# Calculated change in volume per atom and distance to the site's neighbours of point defects in crystals that contain sulfur

The 10 point defects in crystals that contain sulfur considered here were each calculated with PET-OMAD-S, using UPET, and their change in volume per atom and distance to the site's neighbours are collected in the table.

```
crystal     crystal structure                      defect  change in volume (%)  mean distance to neighbours (Å)
ReMoTe2S2                Imm2  Se-doped, cell of 24 atoms                 -1.58                             2.67
TiS                 NiAs type                    6.25% Se                  1.05                             2.53
V5S4                     I4/m  Cl-doped, cell of 27 atoms                  0.16                             2.42
MgZn2CdS4                P3m1  In-doped, cell of 32 atoms                  0.45                             2.48
PbS                 rock salt                    12.5% Mg                 -3.80                             2.76
SrPb3Se2S2               R-3m  Ag-doped, cell of 32 atoms                 -2.25                             2.94
PbS2                   I4/mcm  As-doped, cell of 24 atoms                  0.73                             2.25
Zr4Al2CS                P-3m1   N-doped, cell of 32 atoms                 -0.65                             2.28
CuS2                     Pa-3  Br-doped, cell of 24 atoms                  1.86                             2.30
Hg2TeS                    R3m  Se-doped, cell of 28 atoms                 -1.53                             2.65
```

Br-doped CuS2 shows the largest change in volume per atom in the set, 1.86 %, while the smallest change in volume per atom, -3.80 %, is found for PbS with 12.5% Mg. For most pairs of crystals in the table, the one with the larger distance to the site's neighbours has the smaller change in volume per atom.

TiS with 6.25% Se and N-doped Zr4Al2CS go against this tendency. TiS with 6.25% Se has the larger distance to the site's neighbours of the two (2.53 Å against 2.28 Å). Yet its change in volume per atom is larger: 1.05 % against -0.65 %. The comparison of Br-doped CuS2 with As-doped PbS2 gives a further exception. With 2.30 Å, the distance to the site's neighbours of Br-doped CuS2 is larger than the 2.25 Å of As-doped PbS2, whereas the change in volume per atom of Br-doped CuS2, at 1.86 %, is larger than that of As-doped PbS2, at 0.73 %. The 3 crystals that contain lead have a mean change in volume per atom of -1.77 %, compared with -0.03 % for the remaining ones.